# Table of volume per atom, density and elastic constant C13 for crystals that contain scandium

Calculated volume per atom, density and elastic constant C13 (method PET-OMAD-S, code UPET 0.3.1) are tabulated for 9 crystals that contain scandium.

```
crystal      structure  volume per atom (Å³)  density (g/cm³)  C13 (GPa)
YScAl2Ga4N8      I-4m2                  12.2            4.904     135.38
Sc2AlGaN4       P4/mmm                  10.2            4.951     133.15
Sc3GaIn3N7         R3m                  11.5            6.667      94.21
Sr2ScAsO6       P4/mmm                  12.3            5.284      64.37
Sc2Fe           I4/mcm                  17.8            4.526      60.43
YScAl2As4         R-3m                  19.9            5.075      55.97
Sc2GaC2         I4/mmm                  13.4            4.548      47.81
LaScPb          I4/mmm                  29.2            7.415      35.79
RbScSe2           R-3m                  26.6            4.494      25.22
```

Of all entries, the elastic constant C13 is highest for YScAl2Ga4N8, at 135.38 GPa, and lowest for RbScSe2, at 25.22 GPa. Crystals with a higher elastic constant C13 tend to have a smaller volume per atom. The trend does not hold for YScAl2Ga4N8 compared with Sc2AlGaN4. With an elastic constant C13 of 135.38 GPa against 133.15 GPa, YScAl2Ga4N8 still has the larger volume per atom, 12.2 Å³ against 10.2 Å³. The mean elastic constant C13 is 120.91 GPa for the 3 crystals that contain nitrogen and 48.27 GPa for all others.